# Shear modulus, transverse speed of sound and density of states near the Fermi level for a set of crystals that contain cadmium

Below are the shear modulus, transverse speed of sound and density of states near the Fermi level of 6 crystals that contain cadmium. They come from PBEsol calculations in SIESTA 5.4.2.

```json
[
  {"crystal": "In2Cd (antifluorite)", "shear modulus (GPa)": 5.7, "transverse speed of sound (km/s)": 0.899, "DOS within 0.2 eV of the Fermi level (states/eV per atom)": 0.38},
  {"crystal": "CdTe (rock salt)", "shear modulus (GPa)": 26.2, "transverse speed of sound (km/s)": 1.868, "DOS within 0.2 eV of the Fermi level (states/eV per atom)": 0.41},
  {"crystal": "Cd3PbS4 (Pm-3m)", "shear modulus (GPa)": 35.1, "transverse speed of sound (km/s)": 2.321, "DOS within 0.2 eV of the Fermi level (states/eV per atom)": 0.14},
  {"crystal": "Cd3SnS4 (Pm-3m)", "shear modulus (GPa)": 37.2, "transverse speed of sound (km/s)": 2.525, "DOS within 0.2 eV of the Fermi level (states/eV per atom)": 0.15},
  {"crystal": "Hf2CdAg (P4mm)", "shear modulus (GPa)": 51.6, "transverse speed of sound (km/s)": 2.071, "DOS within 0.2 eV of the Fermi level (states/eV per atom)": 0.37},
  {"crystal": "CdWN2 (P6_3/mmc)", "shear modulus (GPa)": 85.2, "transverse speed of sound (km/s)": 2.684, "DOS within 0.2 eV of the Fermi level (states/eV per atom)": 0.12}
]
```

Crystals with a higher density of states near the Fermi level tend to have a lower transverse speed of sound. CdTe and In2Cd go against this trend. The density of states near the Fermi level of CdTe is higher (0.41 states/eV per atom against 0.38 states/eV per atom). Yet its transverse speed of sound is higher: 1.868 km/s against 0.899 km/s. The density of states near the Fermi level is highest for CdTe, at 0.41 states/eV per atom, and lowest for CdWN2, at 0.12 states/eV per atom.